### Calculated maximum zone-centre phonon frequency without LO shift, band gap and effective hole mass for crystals of space group F-43m

Calculated with PBEsol in VASP, the maximum zone-centre phonon frequency without LO shift, band gap and effective hole mass of 10 crystals of space group F-43m are collected in the table below. The mean atomic mass is not a calculated result but follows from the formula.

\begin{tabular}{lrrrr}
\hline
crystal & max. phonon at Γ, no LO shift (cm⁻¹) & band gap (eV) & hole mass (mₑ) & mean atomic mass (u) \\
\hline
TiZnGaIr & 255.47 & 0.334 & 0.5 & 93.8 \\
MgSc4ZnO8 & 619.03 & 3.537 & 1.1 & 28.4 \\
Li5AsO & 862.32 & 0.478 & 0.2 & 17.9 \\
ZrAl2Ru & 342.46 & 0.307 & 0.5 & 61.6 \\
CsKNiF6 & 631.92 & 1.659 & 4.7 & 38.3 \\
Si5SnN8 & 1022.98 & 3.312 & 0.9 & 26.5 \\
LiLu4AlSe8 & 329.38 & 0.597 & 0.4 & 97.5 \\
Li5PO & 888.51 & 0.746 & 0.3 & 11.7 \\
Li5SbO & 821.33 & 0.830 & 0.3 & 24.6 \\
Si7SnC8 & 829.71 & 1.332 & 0.7 & 25.7 \\
\hline
\end{tabular}

Crystals with a higher maximum zone-centre phonon frequency without LO shift mostly have a lower mean atomic mass. Compare Si5SnN8 with Li5AsO: the maximum zone-centre phonon frequency without LO shift is 1022.98 cm⁻¹ against 862.32 cm⁻¹, while the mean atomic mass is 26.5 u against 17.9 u, so Si5SnN8 has the higher mean atomic mass despite the higher maximum zone-centre phonon frequency without LO shift. Replacing one element by the next heavier one in its group lowers the maximum zone-centre phonon frequency without LO shift each time: Li5PO 888.51 cm⁻¹, Li5AsO 862.32 cm⁻¹, Li5SbO 821.33 cm⁻¹. The maximum zone-centre phonon frequency without LO shift ranges from 255.47 cm⁻¹ for TiZnGaIr to 1022.98 cm⁻¹ for Si5SnN8.

With PBEsol, calculated band gaps tend to be smaller than measured. Such calculations leave open whether all of these crystals can be made. A few exist only on paper.